# Calculated minimum direct gap, electron affinity and ionisation energy of films that contain selenium

The following table gathers calculated minimum direct gap, electron affinity and ionisation energy for 11 films that contain selenium. The calculations were performed in SIESTA 5.4.2 at the LDA level. The calculations start from structures that had been relaxed with PBE.

| crystal | crystal structure | film | minimum direct gap (eV) | electron affinity (eV) | ionisation energy (eV) |
|---|---|---|---|---|---|
| Zn3Cd2SeS4(11-20) | R3m | 6.0 Å | 2.2 | 4.106 | 6.291 |
| Cd2SeS(11-20) | P3m1 | 8.6 Å | 1.7 | 4.517 | 6.229 |
| GeSe2(110) | I-42d | 12.9 Å | 1.4 | 4.716 | 6.091 |
| Mg3Se2S(11-20) | P3m1 | 6.2 Å | 2.6 | 3.414 | 6.003 |
| Li3PSe2S2(100) | P-42_1m | 6.2 Å | 2.6 | 3.415 | 5.889 |
| AlInCu2Se4(11-20) | P-3m1 | 9.9 Å | 0.7 | 5.068 | 5.635 |
| GaCuSe2(110) | I-42d | 8.0 Å | 1.0 | 4.407 | 5.457 |
| K2Au2GeSe4(010) | Fddd | 14.0 Å | 1.4 | 3.988 | 5.314 |
| NaBiSe2(001) | Fd-3m | 12.1 Å | 1.7 | 3.732 | 5.163 |
| Pb2SeS(11-20) | R-3m | 4.3 Å | 1.8 | 3.342 | 4.939 |
| Pb6Te2SeS3(110) | P2/m | 11.5 Å | 0.4 | 4.327 | 4.777 |

In most cases, the crystal with the larger electron affinity of a given pair is the one with the smaller minimum direct gap. Compare GeSe2(110) with Pb6Te2SeS3(110): the electron affinity is larger for GeSe2(110) (4.716 eV, against 4.327 eV), whereas the minimum direct gap is larger (1.4 eV, against 0.4 eV). Averaged over the 6 crystals that contain sulfur, the minimum direct gap is 1.9 eV, compared with 1.2 eV for the others.